## Computed lattice parameter a and formation energy across crystals of space group R32 that contain tungsten

The table below lists the lattice parameter a and formation energy of 8 crystals of space group R32 that contain tungsten, all calculated with PET-OMat-S in UPET 0.3.1.

```
crystal    a (Å)  formation energy (eV/atom)
TaW2N3    5.0208                     -0.5658
Ti3Al2W3  7.1344                     -0.1686
Al5W      4.9329                     -0.1417
W3P2C     5.4719                     -0.1295
Hf3Ga2W3  7.3566                     -0.0125
Ti3W5     7.1734                      0.0432
W5Mo3     7.1698                      0.0956
Nb3W5     7.3123                      0.1034
```

- Where the lattice parameter a is larger, the formation energy is mostly higher too.
- Not every pair fits. With a lattice parameter a of 7.3566 Å, Hf3Ga2W3 is ahead of W5Mo3 at 7.1698 Å, but its formation energy of -0.0125 eV/atom is lower than the 0.0956 eV/atom of W5Mo3.
- Nb3W5 tops the list for formation energy with 0.1034 eV/atom, while TaW2N3 comes last with -0.5658 eV/atom.
- With a lattice parameter a of 5.0208 Å against 4.9329 Å, TaW2N3 and Al5W are close in that respect. Their formation energies are not, at -0.5658 eV/atom and -0.1417 eV/atom.